This exercise uses 9 point defects in crystals that contain hydrogen. Their defect formation energy and gap between filled and empty levels come from calculations with PBE in VASP.

| crystal | crystal structure | defect | defect formation energy (eV) | gap between filled and empty levels (eV) |
|---|---|---|---|---|
| MgH4Cl2O2 | C2/m | Li interstitial, cell of 37 atoms | 1.200 | 0.0 |
| NaH | I4/mmm | Na vacancy, +1% biaxial strain in the (001) plane, cell of 31 atoms | 2.626 | 0.0 |
| SrMg2FeH8 | P-3m1 | Li interstitial, cell of 37 atoms | 0.740 | 0.0 |
| CaH2 | Pnma | F interstitial, cell of 25 atoms | -3.112 | 0.1 |
| YHSe | P-6m2 | Se vacancy, cell of 23 atoms | 4.005 | 0.6 |
| BaSrH4 | P4/mmm | Sr-on-Ba antisite, cell of 24 atoms | -0.144 | 0.8 |
| CsNaH2O2 | Pm | O vacancy (6-fold site), cell of 47 atoms | 3.570 | 2.0 |
| RbKH2 | R-3m | K-on-Rb antisite, cell of 28 atoms | -0.073 | 3.2 |
| CsLiH4SO5 | Cm | O vacancy (site 3 of 4), cell of 23 atoms | 3.506 | 4.3 |

Compare the gap between filled and empty levels with the defect formation energy. No clear pattern appears. The energies below are for neutral defects, with atoms exchanged with the pure elements.